### Ionisation energy and minimum direct gap of films that contain silicon

Using Quantum ESPRESSO 7.5 and PBEsol, the ionisation energy and minimum direct gap were calculated for 11 films that contain silicon. The results are tabulated below.

```
crystal         crystal structure             film  ionisation energy (eV)  minimum direct gap (eV)
Si2GeC(100)                Pmn2_1            6.6 Å                   4.995                    0.691
SiGe3(010)                   Imm2  6.5 Å, H-capped                   4.484                    0.830
SiGeO4(010)                P2_1/c            6.5 Å                   8.531                    3.070
GaSiO3(10-11)               P-31m           10.1 Å                   6.967                    3.263
SnSiO4(010)                    Pc           10.7 Å                   7.963                    2.896
Si3Ge(100)                 Pmn2_1  3.9 Å, H-capped                   5.018                    2.028
SiC(11-20)               wurtzite  7.7 Å, H-capped                   5.159                    2.903
Si2Ge(11-20)                P-3m1  5.8 Å, H-capped                   4.746                    1.373
MgSiO3(001)                  C2/m            5.5 Å                   6.465                    2.908
TiSiO4(100)                Pmn2_1            7.0 Å                   5.906                    1.580
TaSi3C4(11-20)               P3m1            6.3 Å                   4.604                    0.487
```

The ionisation energy is highest for SiGeO4(010) and lowest for SiGe3(010), with values of 8.531 eV and 4.484 eV respectively. In general, the minimum direct gap rises with the ionisation energy, though not in every case. One departure concerns SnSiO4(010) and MgSiO3(001). The ionisation energy is 7.963 eV for SnSiO4(010) and 6.465 eV for MgSiO3(001), while the minimum direct gap is 2.896 eV and 2.908 eV respectively, so the minimum direct gap of SnSiO4(010) is smaller despite the higher ionisation energy. The 5 crystals that contain oxygen have a mean ionisation energy of 7.166 eV, compared with 4.834 eV for the others. Si2GeC(100) and Si3Ge(100) have nearly the same ionisation energy (4.995 eV and 5.018 eV) but clearly different minimum direct gaps (0.691 eV and 2.028 eV).